**A look at shear modulus and elastic constant C13 in crystals of 5 elements**

Collected below are 11 crystals of 5 elements and their shear modulus and elastic constant C13, each value the result of a MACE-MPA-0+D3(BJ) calculation in MACE.

| crystal | shear modulus (GPa) | C13 (GPa) |
|---|---|---|
| Ba2Ca2BiAsS (I4mm) | 17.8 | 10.2 |
| In3TlCdAs4Se (R3m) | 16.1 | 37.5 |
| LuAl2CNO (R-3m) | 120.8 | 103.9 |
| Al2AsCNO (R-3m) | 69.2 | 108.0 |
| Ba6Na2TaBiO12 (R-3) | 40.3 | 47.9 |
| BaNa2MgN2O8 (P-3) | 35.2 | 38.1 |
| ZrHfSiGeO8 (I-4) | 94.5 | 149.3 |
| Al6In2Te2Se3S3 (P3m1) | 16.4 | 11.8 |
| KLaHfSnO6 (P4/mmm) | 88.7 | 99.3 |
| MgTiCdSnO6 (R3) | 63.9 | 93.1 |
| Ba2SrZrTi2O9 (P-3m1) | 99.9 | 99.5 |

As a rule, elastic constant C13 and shear modulus rise together in this table. The tendency has exceptions, among them In3TlCdAs4Se and Ba2Ca2BiAsS. Although the elastic constant C13 of In3TlCdAs4Se is higher, at 37.5 GPa against 10.2 GPa, its shear modulus is lower: 16.1 GPa against 17.8 GPa.

Whether all of these crystals can be made is a question such calculations do not answer, and a few exist only on paper.